Here are 12 crystals that contain chromium. Their formation energy, maximum atomic spin moment and volume per atom were calculated with rev-vdW-DF2 in VASP.

```
crystal      structure  formation energy (eV/atom)  max. spin moment of an atom (μB)  volume per atom (Å³)
TiCrTe4           C2/m                     −0.4244                             2.660                25.980
CrTe2            P-3m1                     −0.1520                             2.671                25.199
Cr2AsIBr2         Pmm2                     −0.4165                             3.176                25.047
CrPSe4            C2/m                     −0.2300                             2.807                23.156
TiCrCl6             R3                     −1.5155                             2.992                22.928
CrGaS2Br2         Pmm2                     −0.8455                             2.840                22.713
CrTeSe            P3m1                     −0.3019                             2.581                22.638
CrAsBr            P3m1                     −0.2237                             2.450                21.786
CrSe2            Fd-3m                     −0.4121                             2.485                20.267
CrGaS2Cl2         Pmm2                     −0.9418                             2.838                20.258
CrTl2Fe3Se4      P-4m2                     −0.1931                             1.540                19.741
Cr3InCl4O4        Fmm2                     −1.6491                             2.850                16.793
```

The volume per atom ranges from 16.793 Å³ for Cr3InCl4O4 to 25.980 Å³ for TiCrTe4. I see no consistent link between the volume per atom and the maximum atomic spin moment in these data. Split the table: the 3 crystals that contain tellurium average 24.606 Å³ in volume per atom, the others 21.410 Å³.